### Crystals that contain vanadium: calculated maximum atomic spin moment and volume per atom

Using CP2K with PBE, I obtained maximum atomic spin moment and volume per atom for 12 crystals that contain vanadium. These are listed in the table. Unlike the other values, the mean atomic mass follows from the formula alone.

| crystal | max. spin moment of an atom (μB) | mean atomic mass (u) | volume per atom (Å³) |
|---|---|---|---|
| TiV3O6 (R3m) | 0.901 | 30 | 19.9 |
| HfTi2VO8 (Pm) | 1.014 | 38 | 17.6 |
| Ti3VO8 (Cm) | 1.023 | 27 | 12.1 |
| VPbO3 (cubic perovskite) | 1.081 | 61 | 11.9 |
| Hf2TiVO8 (Cm) | 1.086 | 49 | 13.3 |
| HfVO4 (P-4m2) | 1.186 | 49 | 10.3 |
| ZrHf2VO8 (Pmm2) | 1.218 | 52 | 10.9 |
| VO2 (I4_1/amd) | 1.241 | 28 | 11.1 |
| TaVN2 (P4/mmm) | 1.425 | 65 | 9.8 |
| VGe2Pb (R3m) | 2.708 | 101 | 22.4 |
| ZrVF6 (Fm-3m) | 2.969 | 32 | 17.3 |
| RbVF3 (cubic perovskite) | 3.040 | 39 | 15.2 |

The largest value of volume per atom in this set, 22.4 Å³, is that of VGe2Pb. The smallest, 9.8 Å³, is that of TaVN2. The mean atomic mass and the volume per atom do not appear to be related in any clear way here.